**Worked example: distance to the site's neighbours, maximum atomic spin moment and maximum gap near the Fermi level of titanium-doped crystals**

For this exercise we calculated the distance to the site's neighbours, maximum atomic spin moment and maximum gap near the Fermi level of 9 titanium-doped crystals with PBEsol, using the unnamed code, and collected the results in the table.

```
crystal    crystal structure                      defect  mean distance to neighbours (Å)  max. spin moment of an atom (μB)  max. gap near the Fermi level (eV)
Li2TaNbO6                 R3  Ti-doped, cell of 40 atoms                           1.9699                             0.100                                 3.4
Ba2LaTaO6                R-3  Ti-doped, cell of 40 atoms                           1.9739                             0.126                                 3.3
CaV2O6                  C2/m  Ti-doped, cell of 27 atoms                           1.8900                             0.380                                 2.6
SrMoO4                I4_1/a  Ti-doped, cell of 24 atoms                           1.8236                             0.390                                 3.3
InP              zinc blende  Ti-doped, cell of 32 atoms                           2.4199                             0.638                                 0.9
AlBiO3                   R3c  Ti-doped, cell of 40 atoms                           2.1564                             0.719                                 2.5
MgO                rock salt  Ti-doped, cell of 54 atoms                           2.1468                             1.319                                 4.6
ZnS                   P6_3mc  Ti-doped, cell of 32 atoms                           2.3867                             1.319                                 2.0
MgSe             zinc blende  Ti-doped, cell of 54 atoms                           2.5480                             1.436                                 2.5
```

No crystal in the table exceeds Ti-doped MgSe in distance to the site's neighbours (2.5480 Å), and none falls below Ti-doped SrMoO4 (1.8236 Å). Compare the distance to the site's neighbours with the maximum atomic spin moment: where one is larger, the other is usually larger too. A counterexample is found in Ti-doped InP and Ti-doped MgO: 2.4199 Å against 2.1468 Å in distance to the site's neighbours, so Ti-doped InP has the larger distance to the site's neighbours, but 0.638 μB against 1.319 μB in maximum atomic spin moment, so its maximum atomic spin moment is smaller. Compare also Ti-doped Li2TaNbO6 with Ti-doped SrMoO4. With 1.9699 Å against 1.8236 Å, Ti-doped Li2TaNbO6 has the larger distance to the site's neighbours, while its maximum atomic spin moment is smaller: 0.100 μB for Ti-doped Li2TaNbO6 and 0.390 μB for Ti-doped SrMoO4. Split the table into the 6 crystals that contain oxygen and the rest. The mean distance to the site's neighbours is 1.9934 Å in the first group and 2.4515 Å in the second. Ti-doped AlBiO3 (2.1564 Å) and Ti-doped MgO (2.1468 Å) are close in distance to the site's neighbours, yet they stand well apart in maximum atomic spin moment, at 0.719 μB and 1.319 μB.